## On the transverse speed of sound, longitudinal speed of sound and volume per atom of crystals of space group P4/mmm

The table below lists the transverse speed of sound, longitudinal speed of sound and volume per atom of 8 crystals of space group P4/mmm, as they were calculated with WC in SIESTA.

\begin{tabular}{lrrr}
\hline
crystal & transverse speed of sound (km/s) & longitudinal speed of sound (km/s) & volume per atom (Å³) \\
\hline
ZrTaC2 & 4.502 & 7.42 & 11.8 \\
CaFeO2 & 4.228 & 7.11 & 11.5 \\
Hf2CN & 3.883 & 6.38 & 11.9 \\
Sr2ZrPbO6 & 3.472 & 6.17 & 14.8 \\
LiPSe2 & 3.000 & 5.26 & 18.2 \\
MgPd & 2.288 & 4.68 & 15.7 \\
Cd3BN3 & 2.243 & 4.92 & 13.3 \\
LaSn2Pb & 1.790 & 3.34 & 27.9 \\
\hline
\end{tabular}

- The volume per atom and the longitudinal speed of sound largely ran against each other: a larger volume per atom usually came with a lower longitudinal speed of sound.
- This did not hold for ZrTaC2 and CaFeO2. The volume per atom of ZrTaC2 was larger (11.8 Å³ against 11.5 Å³), while its longitudinal speed of sound was higher (7.42 km/s against 7.11 km/s).
- Of all the crystals listed, LaSn2Pb had the largest volume per atom and CaFeO2 the smallest.